Data on crystals with the wurtzite structure: minimum direct gap and lattice parameter c

Listed here are 6 crystals with the wurtzite structure with their minimum direct gap and lattice parameter c. All values were calculated with revPBE+D3(BJ) in SIESTA 5.4.2.

```
crystal  minimum direct gap (eV)   c (Å)
CdTe                         1.0  7.5326
CdSe                         0.9  7.0608
CdS                          1.5  6.7354
ZnS                          2.6  6.2575
AlN                          4.5  4.9600
BeO                          7.6  4.3644
```

Crystals with a larger lattice parameter c mostly have a smaller minimum direct gap. For CdTe and CdSe, the tendency is reversed. Although CdTe has the larger lattice parameter c (7.5326 Å against 7.0608 Å), its minimum direct gap of 1.0 eV is larger than that of CdSe, 0.9 eV.